**Calculated minimum direct gaps of crystals of space group P4mm**

For 11 crystals of space group P4mm, the table lists minimum direct gaps as calculated at the r2SCAN level in VASP 6.6.1. All structures used here had first been relaxed with rev-vdW-DF2. Unlike the other columns, the mean atomic mass is fixed by the formula.

| crystal | mean atomic mass (u) | minimum direct gap (eV) |
|---|---|---|
| CdPbO2 | 87.9 | 1.142 |
| Mg2CdPbO4 | 54.0 | 1.379 |
| CdSn3O4 | 66.6 | 1.419 |
| MgPb2O3 | 81.1 | 2.341 |
| GeSnO2 | 55.8 | 2.226 |
| Mg2CdSnO4 | 43.0 | 1.474 |
| CdSn5O6 | 66.8 | 1.178 |
| MgSn2O3 | 51.6 | 1.924 |
| Mg2CdGeO4 | 37.2 | 1.461 |
| MgGe2O3 | 36.3 | 1.850 |
| GaTlO2 | 76.5 | 1.946 |

Sorting by mean atomic mass does not bring the minimum direct gap into any clear order. Down the group, the minimum direct gap grows steadily: MgGe2O3 1.850 eV, MgSn2O3 1.924 eV, MgPb2O3 2.341 eV. At the top end of minimum direct gap is MgPb2O3 with 2.341 eV. At the bottom end is CdPbO2 with 1.142 eV.